The table lists the distance to the site's neighbours, change in volume per atom, density of states near the Fermi level and substitution energy of 9 lead-doped crystals, which we calculate with PBE in VASP.

```
crystal  crystal structure                      defect  mean distance to neighbours (Å)  change in volume (%)  DOS within 0.4 eV of the Fermi level (states/eV per atom)  substitution energy (eV)
TaNbWP3               P3m1  Pb-doped, cell of 24 atoms                            2.721                   3.7                                                        0.4                       5.7
TiS                WC type  Pb-doped, cell of 36 atoms                            2.713                   3.9                                                        0.4                       5.3
AlNi             CsCl type  Pb-doped, cell of 32 atoms                            2.635                   3.0                                                        0.4                       3.1
Al10WMo               P312  Pb-doped, cell of 36 atoms                            2.912                   2.6                                                        0.2                       2.6
Fe6PdPt             P4/mmm  Pb-doped, cell of 32 atoms                            2.725                   1.2                                                        1.1                       1.9
Li2PtSb              F-43m  Pb-doped, cell of 32 atoms                            2.825                   1.0                                                        0.3                       0.8
GaInSbP                R3m  Pb-doped, cell of 28 atoms                            2.810                   1.5                                                        0.2                       0.8
MgCu4Sn              F-43m  Pb-doped, cell of 24 atoms                            3.009                   1.2                                                        0.2                       0.6
AlGa                  Aem2  Pb-doped, cell of 32 atoms                            3.232                   0.6                                                        0.3                       0.6
```

The table shows a tendency for the change in volume per atom to increase with the substitution energy. Pb-doped Fe6PdPt departs from this tendency. Its substitution energy is higher than that of Pb-doped GaInSbP (1.9 eV against 0.8 eV), but its change in volume per atom is smaller (1.2 % against 1.5 %). The change in volume per atom spans from 0.6 % for Pb-doped AlGa to 3.9 % for Pb-doped TiS. All defects carry no charge. Their energies assume that atoms are exchanged with the pure elements.